Volume per atom, minimum direct gap and lattice parameter c for a set of crystals of space group P1 that contain bromine

For this part of the work we calculated the volume per atom, minimum direct gap and lattice parameter c of 6 crystals of space group P1 that contain bromine, using PBE+D3(BJ) as implemented in VASP 6.6.1, and the results are collected in the table below.

| crystal | volume per atom (Å³) | minimum direct gap (eV) | c (Å) |
|---|---|---|---|
| YTaBr2Cl6 | 29.3 | 1.7 | 7.5323 |
| Zr2Br3Cl5 | 29.6 | 3.1 | 7.6184 |
| HfTiBr5Cl3 | 29.2 | 1.8 | 7.6654 |
| Zr2Br5Cl3 | 30.8 | 2.8 | 7.7636 |
| YTaBr7Cl | 32.1 | 1.5 | 7.7879 |
| Be4I5Br3 | 31.1 | 4.4 | 8.2421 |

On the whole, crystals with a larger volume per atom also tend to have a larger lattice parameter c, although the trend is not without exceptions. Against this trend, YTaBr2Cl6 combines a larger volume per atom than HfTiBr5Cl3 (29.3 Å³ versus 29.2 Å³) with a lattice parameter c that is smaller (7.5323 Å versus 7.6654 Å). The lattice parameter c ranges from 7.5323 Å for YTaBr2Cl6 up to 8.2421 Å for Be4I5Br3.